Results of a calculation of band gap and mean nearest-neighbour distance for crystals of space group R-3

For this numerical experiment the band gap and mean nearest-neighbour distance of 14 crystals of space group R-3 were calculated with PBEsol, using Quantum ESPRESSO, and the results are collected in the following table. No calculation was needed for the mean atomic mass, which is obtained directly from the chemical formula.

| crystal | band gap (eV) | mean atomic mass (u) | mean nearest-neighbour distance (Å) |
|---|---|---|---|
| Li8ZrO6 | 5.0 | 16.18 | 1.928 |
| La4AlGa3O12 | 4.2 | 49.19 | 2.037 |
| Ca3WO6 | 3.4 | 40.01 | 2.038 |
| C | 3.3 | 12.01 | 1.496 |
| NaLiN2O6 | 3.0 | 15.39 | 1.459 |
| Hf2ZnHgO6 | 1.9 | 71.89 | 2.041 |
| CdPdF6 | 1.8 | 41.60 | 1.964 |
| ZrNiO3 | 0.9 | 39.58 | 2.036 |
| VCuO3 | 0.6 | 32.50 | 1.826 |
| MgMn4S6 | 0.0 | 39.67 | 2.365 |
| Zr3Nb3Hg2 | 0.0 | 119.20 | 2.705 |
| VGaO3 | 0.0 | 33.73 | 1.930 |
| Ge | 0.0 | 72.63 | 2.480 |
| CaMo6S8 | 0.0 | 58.15 | 2.421 |

Crystals with a larger mean nearest-neighbour distance tend to have a higher mean atomic mass as well, although the trend is not strict. One pair that departs from this trend is MgMn4S6 and La4AlGa3O12. Although the mean nearest-neighbour distance of MgMn4S6 is larger (2.365 Å compared with 2.037 Å), its mean atomic mass of 39.67 u is lower than the 49.19 u found for La4AlGa3O12. The mean nearest-neighbour distance of Zr3Nb3Hg2, 2.705 Å, is the largest in the set, whereas that of NaLiN2O6, 1.459 Å, is the smallest.